Data on crystals that contain magnesium: density and volume per atom

This table gives density and volume per atom for 12 crystals that contain magnesium. They were computed in MACE 0.3.16 at the MACE-MPA-0 level. Mean atomic masses come from the formulas, not from the calculations.

| crystal | structure | density (g/cm³) | mean atomic mass (u) | volume per atom (Å³) |
|---|---|---|---|---|
| MgSc2C2 | P-6m2 | 3.04 | 28 | 15.089 |
| KMgSb | P4/nmm | 3.14 | 62 | 32.589 |
| CaMgO2 | P4/mmm | 3.30 | 24 | 12.128 |
| NaMgSb | P4/nmm | 3.38 | 56 | 27.697 |
| Mg14MnCuO16 | P4/mmm | 3.79 | 22 | 9.780 |
| MgSnS2 | Pmmm | 3.98 | 52 | 21.616 |
| MgZnO2 | I-42d | 4.12 | 30 | 12.255 |
| Mg3TeO6 | R-3 | 4.33 | 30 | 11.370 |
| Mg2HfTiO6 | R3m | 4.71 | 37 | 13.090 |
| MgAg2GeSe4 | I-42m | 4.86 | 79 | 26.829 |
| Mg3Bi2 | Pn-3m | 4.99 | 98 | 32.661 |
| MgGa2SnN4 | Pm | 5.38 | 42 | 13.062 |

A higher mean atomic mass is, as a rule, accompanied by a larger volume per atom. Compare MgGa2SnN4 and MgSc2C2: the mean atomic mass is 42 u for MgGa2SnN4 and 28 u for MgSc2C2, while the volume per atom is 13.062 Å³ and 15.089 Å³. So the crystal with the higher mean atomic mass here has the smaller volume per atom. The mean volume per atom is 11.725 Å³ for the 5 crystals that contain oxygen and 24.220 Å³ for the others.